Crystals of space group Cm and their formation energy and mean nearest-neighbour distance

We calculated the formation energy and mean nearest-neighbour distance of 16 crystals of space group Cm. The method was PBEsol. The calculations ran in the unnamed plane-wave code. The column with the mean atomic mass needs no calculation. The formula determines it.

```
crystal       formation energy (eV/atom)  mean nearest-neighbour distance (Å)  mean atomic mass (u)
Mg2ZnHgS4                        −0.9140                                2.390                  55.4
Mg2TeS                           −1.0811                                2.541                  52.1
Ge2Bi2Te5                        −0.0991                                2.870                 133.5
Al2GaInSbAs3                     −0.2413                                2.500                  73.1
AlIn6As7                         −0.2233                                2.583                  88.6
CaCu2SnSe3S                      −0.6462                                2.403                  69.4
Ge11Sn3                           0.0308                                2.495                  82.5
Zr2Nb3C2N3                       −1.1755                                2.199                  52.7
CrRh10W                          −0.1105                                2.631                 105.4
Nb3Co6CuW3                       −0.1046                                2.472                  96.0
Al3SbAsP                         −0.3490                                2.435                  51.4
WSiC2                             0.3166                                1.916                  59.0
ZrTi2NbSi8                       −0.6447                                2.510                  42.0
Hg4Sn2Te3Se3                     −0.2033                                2.873                 138.3
SiGe4C7                           0.7910                                1.745                  33.6
GeSn2Te3Se                       −0.1928                                2.828                 110.3
```

Crystals with a larger mean nearest-neighbour distance mostly have a higher mean atomic mass as well. An exception is ZrTi2NbSi8. Its mean nearest-neighbour distance of 2.510 Å is larger than the 2.403 Å of CaCu2SnSe3S. Its mean atomic mass of 42.0 u is lower than the 69.4 u of CaCu2SnSe3S. Compare Mg2TeS with Nb3Co6CuW3. The mean nearest-neighbour distance is 2.541 Å for Mg2TeS and 2.472 Å for Nb3Co6CuW3. Mg2TeS thus has the larger mean nearest-neighbour distance. Its mean atomic mass is nevertheless lower, with 52.1 u versus 96.0 u. This is another exception.

These calculations do not settle whether each crystal can be made. Several may exist only on paper.